Calculations with LDA in VASP supply the work function and density of states near the Fermi level of 16 films with (100) faces, which the following table sets side by side. All calculations start from crystal structures that PBE has already relaxed.

```
crystal	crystal structure	film	work function (eV)	DOS within 0.2 eV of the Fermi level (states/eV per atom)
CaCu2Si2(100)	I4/mmm	4.1 Å	4.00	0.59
RuMoN2(100)	Pnnm	9.9 Å	5.16	0.66
BaNiCuAs2(100)	I-4m2	4.2 Å	4.69	0.60
TaNbSe8(100)	P422	18.0 Å	5.51	0.30
Cu2Sb(100)	–	8 Å, Cu at the surface	4.97	0.39
TaPd3(100)	I4/mmm	3.9 Å	5.26	1.17
Si2GeC(100)	Pmn2_1	11.7 Å	4.96	0.11
Ni2B(100)	I4/mcm	5.0 Å	4.69	0.63
TiGaSb(100)	Fdd2	6.7 Å	4.40	0.98
LaAl3Ag(100)	I4mm	6.6 Å	3.91	0.57
TiMo(100)	Cmmm	6.3 Å	3.91	1.54
NiPdGe2(100)	Pmn2_1	7.1 Å	4.79	0.48
IrO2(100)	P4_2/mnm	11.4 Å	6.50	0.82
Al3In(100)	I4/mmm	4.2 Å	4.50	0.61
TaSiAs(100)	P4/nmm	3.5 Å	5.04	0.56
NiSi(100)	Pnma	10.4 Å	5.06	0.40
```

The work function and the density of states near the Fermi level show no clear relation in this table.